The following table covers 11 crystals that contain strontium. It shows their calculated effective hole mass, mean nearest-neighbour distance, band gap and effective electron mass, obtained with optB88-vdW in CP2K.

```
crystal            hole mass (mₑ)  mean nearest-neighbour distance (Å)  band gap (eV)  electron mass (mₑ)
SrLi2SnS4 (I-42m)            0.86                               2.5203            2.4                 0.7
SrCa2As2 (P-3m1)             0.52                               2.9903            1.5                 0.7
SrH2 (Pnma)                  3.49                               2.4692            3.3                 0.6
BaSrTi2O6 (P4mm)             1.20                               2.0913            1.8                 0.6
SrGeCl4 (P4/nmm)             1.55                               2.7032            3.1                 0.6
SrCN2 (R-3m)                 0.87                               1.5930            3.1                 0.6
SrF2 (fluorite)              2.24                               2.5222            6.7                 0.5
SrPbAsI (R3m)                0.65                               3.1050            1.4                 0.3
SrPbPI (R3m)                 0.82                               3.0502            1.6                 0.3
Sr2PCl (R-3m)                0.71                               3.0530            1.5                 0.3
SrPbSbI (R3m)                0.54                               3.2319            1.3                 0.3
```

On the whole, a larger band gap goes with a larger effective hole mass in this table. A few crystals may not follow this. Not every pair fits. Compare SrCa2As2 (band gap 1.5 eV, effective hole mass 0.52 mₑ) with SrPbAsI (band gap 1.4 eV, effective hole mass 0.65 mₑ). The band gap is larger for SrCa2As2, and yet the effective hole mass is smaller.